## Calculated lattice parameter a and density of crystals with the hcp structure

Calculations with PET-OMat-S in UPET give the lattice parameter a and density of the 11 crystals with the hcp structure listed below.

```json
[
  {"crystal": "Ta", "a (Å)": 2.90, "density (g/cm³)": 16.01},
  {"crystal": "Cr", "a (Å)": 2.48, "density (g/cm³)": 7.25},
  {"crystal": "Cd", "a (Å)": 3.09, "density (g/cm³)": 8.23},
  {"crystal": "V", "a (Å)": 2.63, "density (g/cm³)": 6.10},
  {"crystal": "Tm", "a (Å)": 3.57, "density (g/cm³)": 9.22},
  {"crystal": "Pb", "a (Å)": 3.56, "density (g/cm³)": 10.61},
  {"crystal": "In", "a (Å)": 3.41, "density (g/cm³)": 6.86},
  {"crystal": "Bi", "a (Å)": 3.55, "density (g/cm³)": 11.18},
  {"crystal": "K", "a (Å)": 4.70, "density (g/cm³)": 0.88},
  {"crystal": "Dy", "a (Å)": 3.62, "density (g/cm³)": 8.43},
  {"crystal": "Ca", "a (Å)": 3.90, "density (g/cm³)": 1.57}
]
```

K has the largest lattice parameter a in the table, 4.70 Å, and Cr has the smallest, at 2.48 Å. The density does not follow the lattice parameter a in any clear way within this set.